The table lists maximum atomic spin moment and gap between filled and empty levels for 10 point defects in crystals that contain zinc. All values were calculated with r2SCANh in VASP. The structures used here had earlier been relaxed with r2SCAN.

| crystal | crystal structure | defect | max. spin moment of an atom (μB) | gap between filled and empty levels (eV) |
|---|---|---|---|---|
| Zn4GeSnO8 | F-43m | Sn-on-Zn antisite, cell of 28 atoms | 0.00 | 0.0 |
| ZnCdO2 | P3m1 | Cd vacancy (site 1 of 3), cell of 35 atoms | 0.42 | 0.0 |
| ZnO | wurtzite | Ag-doped, cell of 36 atoms | 0.27 | 0.0 |
| ZnGeP2 | P-4m2 | Zn vacancy, cell of 31 atoms | 0.00 | 0.0 |
| Sr4MgZnN4 | Cmmm | Sr vacancy (site 2 of 2), cell of 29 atoms | 0.46 | 0.0 |
| Zn2BeS3 | P3m1 | 25% In | 0.25 | 0.2 |
| Zn2Ni3O8 | P6_3mc | Zn vacancy (4-fold site), cell of 25 atoms | 0.55 | 0.7 |
| Cu2ZnSnSe4 | I-4 | Mo-doped, cell of 32 atoms | 1.69 | 1.0 |
| MgZnSiO4 | Cm | Ga-doped, cell of 28 atoms | 0.71 | 1.2 |
| ZnAg2I4 | Pmn2_1 | Fe-doped, cell of 28 atoms | 3.54 | 2.4 |

Crystals with a larger gap between filled and empty levels mostly have a larger maximum atomic spin moment as well. The trend does not hold for Zn2BeS3 with 25% In and the Sr vacancy in Sr4MgZnN4. Although the gap between filled and empty levels of Zn2BeS3 with 25% In is larger (0.2 eV versus 0.0 eV), its maximum atomic spin moment is smaller (0.25 μB versus 0.46 μB).